Crystals of space group Cm that contain phosphorus: minimum optical phonon frequency, bulk modulus and shear modulus

These are my PET-OMat-S results from UPET 0.3.1 for 10 crystals of space group Cm that contain phosphorus, listing the minimum optical phonon frequency, bulk modulus and shear modulus of each.

```
crystal        min. optical phonon at Γ (cm⁻¹)  bulk modulus (GPa)  shear modulus (GPa)
AlB4P5                                     139              126.70               103.19
GaB4P5                                     119              128.30               108.34
Al5GaP5N                                   102               86.99                50.20
InB4P5                                      87              123.41                95.07
Al4AsP3                                     86               77.88                44.52
Ga5AsP3N                                    68               79.03                51.14
In5As3P2                                    49               51.91                27.81
Al5In3Sb4P2N2                               34               61.51                22.34
In8SbP7                                     32               53.34                28.30
GaIn7Sb7P                                   26               38.97                20.57
```

As a rough trend, the entries with a higher bulk modulus also have a higher minimum optical phonon frequency. It doesn't hold for every pair. For GaB4P5 I get a bulk modulus of 128.30 GPa and a minimum optical phonon frequency of 119 cm⁻¹, for AlB4P5 a bulk modulus of 126.70 GPa and a minimum optical phonon frequency of 139 cm⁻¹, so GaB4P5 has the higher bulk modulus but its minimum optical phonon frequency is lower.

The minimum optical phonon frequency ranges from 26 cm⁻¹ for GaIn7Sb7P up to 139 cm⁻¹ for AlB4P5. I get a mean minimum optical phonon frequency of 31 cm⁻¹ for the 3 crystals that contain antimony and 93 cm⁻¹ for all others. In the series AlB4P5 139 cm⁻¹, GaB4P5 119 cm⁻¹, InB4P5 87 cm⁻¹, where only one element changes down a group, the minimum optical phonon frequency decreases each time.

Keep in mind that these calculations say nothing about whether every crystal here can be made. Some are only hypothetical.